### Mean nearest-neighbour distance and density: results for crystals that contain arsenic

For 13 crystals that contain arsenic, mean nearest-neighbour distance and density were calculated with r2SCAN using the unnamed plane-wave code. The results are listed below.

```
crystal	mean nearest-neighbour distance (Å)	density (g/cm³)
Na3As (P6_3/mmc)	2.940	2.420
Ca2AsH3O6 (P-62m)	1.444	3.240
Al5In2Sb3AsP3 (Cm)	2.493	4.140
Al3InAs4 (Amm2)	2.476	4.255
Al3In3Sb2AsP3 (Pmm2)	2.506	4.440
Al2Ga3InAs4P2 (Cm)	2.418	4.488
AlGa2SbAs2 (Pm)	2.485	4.894
ScAlIn4As5N (P3m1)	2.448	5.055
Zn6As3P (R-3m)	2.476	5.507
AlInSn4As2 (P-6m2)	2.850	6.196
Cd3As2 (Pn-3m)	2.763	6.228
Cd2AsH (P4/mmm)	2.378	6.813
Th4AsP3Te4 (I-42m)	3.049	8.259
```

Density does not follow mean nearest-neighbour distance in any clear way across this table. Values of mean nearest-neighbour distance range from 1.444 Å for Ca2AsH3O6 to 3.049 Å for Th4AsP3Te4.

Whether each of these crystals can actually be made is not settled by calculations of this kind. Some of them exist only on paper.